**Calculated densities of states near the Fermi level of crystals of two elements**

Below are the densities of states near the Fermi level of 15 crystals of two elements. The values are results of r2SCAN calculations carried out with Quantum ESPRESSO. Structural relaxation had been carried out beforehand with PBE. The mean atomic mass given in the table is obtained from the formula, not from the calculations.

| crystal | DOS within 0.2 eV of the Fermi level (states/eV per atom) | mean atomic mass (u) |
|---|---|---|
| HfNb5 (P2/m) | 1.4 | 107.2 |
| NbMo2 (Fmmm) | 0.5 | 94.9 |
| V3Pt (Pm-3n) | 1.3 | 87.0 |
| CoMo2 (fluorite) | 1.0 | 83.6 |
| TiAg (P4/nmm) | 0.4 | 77.9 |
| AlAg (C2/m) | 0.3 | 67.4 |
| PdSi (Pnma) | 0.2 | 67.3 |
| ZnNi (P4/mmm) | 0.3 | 62.0 |
| ScNi5 (P6/mmm) | 0.8 | 56.4 |
| MoN (WC type) | 0.5 | 55.0 |
| ZrN (NiAs type) | 0.3 | 52.6 |
| ZrC (rock salt) | 0.1 | 51.6 |
| ReB4 (Immm) | 0.2 | 45.9 |
| NiSi (NiAs type) | 0.4 | 43.4 |
| AlB2 (P6/mmm) | 0.1 | 16.2 |

The mean atomic mass and the density of states near the Fermi level tend to increase together: crystals with a higher mean atomic mass mostly have a higher density of states near the Fermi level. This does not hold for PdSi and NiSi: PdSi has the higher mean atomic mass of the two, 67.3 u compared with 43.4 u, while its density of states near the Fermi level of 0.2 states/eV per atom is lower than the 0.4 states/eV per atom of NiSi. AlAg and MoN form another exception. Although AlAg has a higher mean atomic mass than MoN (67.4 u and 55.0 u), the density of states near the Fermi level of AlAg (0.3 states/eV per atom) is lower than that of MoN (0.5 states/eV per atom).